**Results for crystals with the antifluorite structure: lattice parameter a, density and minimum direct gap**

In this table you will find 8 crystals with the antifluorite structure. I computed their lattice parameter a, density and minimum direct gap with rSCAN, running GPAW. The mean atomic mass in the table is not a result of the calculations. It follows directly from the formula.

```
crystal,mean atomic mass (u),a (Å),density (g/cm³),minimum direct gap (eV)
Na2Te,57.86,7.2967,3.0,2.548
Li2Te,47.16,6.5307,3.4,3.704
K2Pt,91.09,7.5609,4.2,1.593
Mg2Ge,40.41,6.3742,3.1,1.607
K2Te,68.60,8.1759,2.5,2.547
Li2S,15.31,5.7028,1.6,4.856
Li2Se,30.95,5.9985,2.9,4.000
Rb2Te,99.51,8.5576,3.2,2.389
```

At one end of the range in minimum direct gap stands Li2S with 4.856 eV, at the other K2Pt with 1.593 eV. As a rough rule, the higher the mean atomic mass, the smaller the minimum direct gap, with some exceptions. I would point to Na2Te and Mg2Ge as a case that goes against this. Although Na2Te has the higher mean atomic mass (57.86 u, compared with 40.41 u), its minimum direct gap (2.548 eV) is larger than that of Mg2Ge (1.607 eV). If I average the minimum direct gap over the 3 crystals that contain lithium, I get 4.187 eV. For the rest the mean is 2.137 eV.